Crystals that contain strontium: net spin moment per atom and volume per atom

VASP 6.6.1 calculations with PBE+U give the net spin moment per atom and volume per atom listed here for 9 crystals that contain strontium.

| crystal | structure | net moment per atom (μB) | volume per atom (Å³) |
|---|---|---|---|
| Sr2Lu2MnO6 | Cmce | 0.41 | 15.73 |
| SrMn4O7 | C2/c | 1.33 | 15.65 |
| Sr2MnO3 | C2/c | 0.00 | 16.19 |
| NaSrMnO3 | Cmce | 0.67 | 15.66 |
| Sr2MnGa2O6 | Cmce | 0.45 | 16.16 |
| Sr2EuCu8Pb3 | Pnnm | 0.51 | 21.37 |
| SrVGe2O7 | Cmcm | 0.09 | 14.38 |
| BaSr3V2O9 | P6_3/mmc | 0.00 | 15.86 |
| Sr3Co2O6 | R-3c | 0.00 | 12.70 |

Between the net spin moment per atom and the volume per atom of these crystals no clear connection appears. 5 crystals here contain manganese. Their net spin moment per atom averages 0.57 μB, against 0.15 μB for the others.